## The outward shift of the neighbours and defect formation energy of point defects in crystals that contain manganese from calculation

The table lists the outward shift of the neighbours and defect formation energy of 9 point defects in crystals that contain manganese, calculated with PBEsol in Quantum ESPRESSO.

```
crystal   crystal structure                                      defect  mean outward shift of neighbours (Å)  defect formation energy (eV)
MnFeNi6               Fm-3m         Fe-on-Mn antisite, cell of 32 atoms                                 -0.01                          0.01
Na2Mn2CS               P4mm           C-on-S antisite, cell of 24 atoms                                  0.02                          1.92
MnPd                 P4/mmm                Pd vacancy, cell of 31 atoms                                 -0.04                          2.41
Mn2O3                  Ia-3  Mn vacancy (site 1 of 2), cell of 39 atoms                                  0.31                          1.97
MnGa                 P4/mmm                Mn vacancy, cell of 31 atoms                                 -0.02                          0.54
VMn               CsCl type          V-on-Mn antisite, cell of 32 atoms                                  0.02                          1.30
MnGaCo2             Heusler         Ga-on-Co antisite, cell of 32 atoms                                  0.06                          0.82
CaMn2Te3              P-3m1                Ca vacancy, cell of 23 atoms                                  0.03                          2.61
V2MnO6                 C2/m   O vacancy (site 3 of 3), cell of 26 atoms                                 -0.02                          4.14
```

No clear relation between the outward shift of the neighbours and the defect formation energy was found in this table. The outward shift of the neighbours ranged from -0.04 Å for the Pd vacancy in MnPd to 0.31 Å for the Mn vacancy in Mn2O3. Neutral defects were assumed throughout. Atoms added or removed were exchanged with the pure elements when computing defect energies.